Point defects in crystals that contain tungsten: outward shift of the neighbours and gap between filled and empty levels

The values in the following table are outward shift of the neighbours and gap between filled and empty levels for 8 point defects in crystals that contain tungsten, all computed with GFN1-xTB in tblite.

| crystal | crystal structure | defect | mean outward shift of neighbours (Å) | gap between filled and empty levels (eV) |
|---|---|---|---|---|
| W4Se5S3 | Pm | W vacancy (site 2 of 4), cell of 23 atoms | 0.020 | 0.000 |
| WMoSeS3 | P3m1 | S-on-Mo antisite (next to 6 S), cell of 36 atoms | -0.008 | 0.000 |
| W4SeS7 | P3m1 | S vacancy (site 1 of 7), cell of 47 atoms | -0.057 | 0.238 |
| W4Se7S | P3m1 | S-on-W antisite (site 2 of 4), cell of 36 atoms | 0.038 | 0.028 |
| WSe2 | – | Se-on-W antisite, sheet, cell of 36 atoms | 0.062 | 0.429 |
| WSeS | P6_3mc | Se vacancy, cell of 23 atoms | -0.074 | 0.234 |
| W3MoS8 | P-6m2 | S vacancy (site 2 of 4), cell of 47 atoms | -0.059 | 0.203 |
| WMoS4 | Pm | W-on-Mo antisite, cell of 36 atoms | -0.028 | 1.464 |

Across these crystals, the gap between filled and empty levels does not follow the outward shift of the neighbours in any obvious way. Of all entries, the Se-on-W antisite in WSe2 shows the largest outward shift of the neighbours (0.062 Å) and the Se vacancy in WSeS the smallest (-0.074 Å).